## Calculated band gap and mean nearest-neighbour distance of crystals that contain tellurium

Each row of the table below is one of 11 crystals that contain tellurium. The columns give the band gap and mean nearest-neighbour distance, which we calculated with PBE in VASP.

| crystal | band gap (eV) | mean nearest-neighbour distance (Å) |
|---|---|---|
| Zn3Hg2Te3Se2 (Cm) | 0.0 | 2.635 |
| AsTe (rock salt) | 0.0 | 2.967 |
| PdPt2Te3 (Cmc2_1) | 0.0 | 2.788 |
| GeSnSb2Te3Se2 (Cm) | 0.0 | 2.798 |
| InTe (CsCl type) | 0.0 | 3.361 |
| Ag2As2TeSe2S3 (Cm) | 0.0 | 2.425 |
| Zn4TeSe2S (P3m1) | 0.4 | 2.463 |
| Zn3CdTe2Se2 (Cmm2) | 0.6 | 2.581 |
| MgZn3Te4 (P3m1) | 1.2 | 2.694 |
| MgCdTe2 (I-42d) | 1.4 | 2.829 |
| LiAlTe2 (I-42d) | 2.4 | 2.683 |

The largest mean nearest-neighbour distance in the table belonged to InTe, with 3.361 Å, and the smallest to Ag2As2TeSe2S3, with 2.425 Å. We also compared the band gap with the mean nearest-neighbour distance, but in this table the two showed no clear relation.